The table lists the elastic constant C33 and density of 12 crystals of space group P3m1, calculated with MACE-MPA-0 in MACE.

| crystal | C33 (GPa) | density (g/cm³) |
|---|---|---|
| LiYSO | 192.2 | 3.3 |
| AlGa2SbP2 | 135.4 | 4.1 |
| Zn3GeO4 | 116.8 | 5.1 |
| In8Sb3As3P2 | 90.5 | 5.2 |
| NiPdRuSi6 | 197.6 | 5.3 |
| YZr2Ti | 116.3 | 5.6 |
| Ti3Nb3C2N4 | 386.3 | 6.7 |
| HfTi2CN2 | 480.8 | 8.2 |
| Co4Ag5Sn3 | 109.0 | 9.5 |
| Cr2WMoN4 | 751.7 | 9.8 |
| AgAuPd2Ge2 | 72.1 | 10.8 |
| ZrHf2C2N | 492.0 | 10.9 |

The elastic constant C33 is highest for Cr2WMoN4 and lowest for AgAuPd2Ge2, at 751.7 GPa and 72.1 GPa. The density does not follow the elastic constant C33 in any clear way here.